For 9 crystals of two elements, the band gap, effective hole mass and effective electron mass were calculated with LDA. The calculations were run in VASP 6.6.1, and the results are collected in the table below. Before these calculations, all structures were relaxed with r2SCAN+D3(BJ). The mean atomic mass is determined by the formula and does not depend on the calculations.

```
crystal  structure  band gap (eV)  hole mass (mₑ)  mean atomic mass (u)  electron mass (mₑ)
TeI           C2/m          0.591           0.988                127.25                0.27
TeBr          C2/m          0.586           1.592                103.75                0.28
Te2C          Pnma          0.679           0.596                 89.07                0.82
TeCl          C2/m          0.660           1.823                 81.53                0.29
GaSe        P6_3mc          0.732           0.207                 74.35                0.10
Se2C          Pnma          1.932           1.103                 56.65                1.23
C5Br4       P2_1/c          1.802           1.659                 42.19                1.39
PCl5        P4/nmm          1.027           1.848                 34.70                0.55
CO2           Pnma          6.392           3.622                 14.67                0.79
```

Where the mean atomic mass is higher, the band gap is mostly smaller. The tendency does not hold for Se2C and PCl5: Se2C has the higher mean atomic mass, 56.65 u against 34.70 u, but a larger band gap, 1.932 eV against 1.027 eV. In the sequence TeCl 0.660 eV, TeBr 0.586 eV, TeI 0.591 eV, the band gap does not change monotonically. Calculations with LDA usually give band gaps smaller than measured.